Using GPAW at the HSE06@PBE level, the ionisation energy, band gap and electron affinity were worked out for 10 films that contain germanium, as the table shows. The atomic positions and cells came from an earlier relaxation with PBEsol.

```
crystal             crystal structure              film  ionisation energy (eV)  band gap (eV)  electron affinity (eV)
Si5Ge(010)                       Imm2  17.4 Å, H-capped                    4.88           1.41                     3.5
Li2GeO3(110)                   Cmc2_1             9.5 Å                    7.35           5.26                     2.1
CdGeP2(110)                     I-42d            10.1 Å                    5.79           1.56                     4.2
Si3GeC2(110)                   C222_1            13.6 Å                    5.03           1.09                     3.9
SiGe(110)                 zinc blende   7.9 Å, H-capped                    4.90           1.84                     3.1
GeSnO4(001)                    P2_1/c             4.9 Å                    8.67           2.51                     6.2
Li4SiGeO6(010)                     Cm            14.2 Å                    7.35           5.96                     1.4
Ge3Sn3Te3SeS2(010)                 Cm            18.6 Å                    4.70           0.78                     3.9
ZrGeO4(010)                      Cmmm            13.4 Å                    8.72           3.10                     5.6
MgGeN2(100)                    Pna2_1             8.2 Å                    5.76           2.61                     3.1
```

No crystal in the table exceeded the band gap of Li4SiGeO6(010), which came to 5.96 eV, and none fell below the 0.78 eV of Ge3Sn3Te3SeS2(010). Broadly, the crystals with the larger band gaps were also those with the higher ionisation energies. A counterexample came from Li4SiGeO6(010) and ZrGeO4(010): with 5.96 eV the band gap of Li4SiGeO6(010) was larger than the 3.10 eV of ZrGeO4(010), but its ionisation energy of 7.35 eV was lower than 8.72 eV. For the 4 crystals that contain oxygen, the average band gap was 4.21 eV. The remaining crystals averaged 1.55 eV.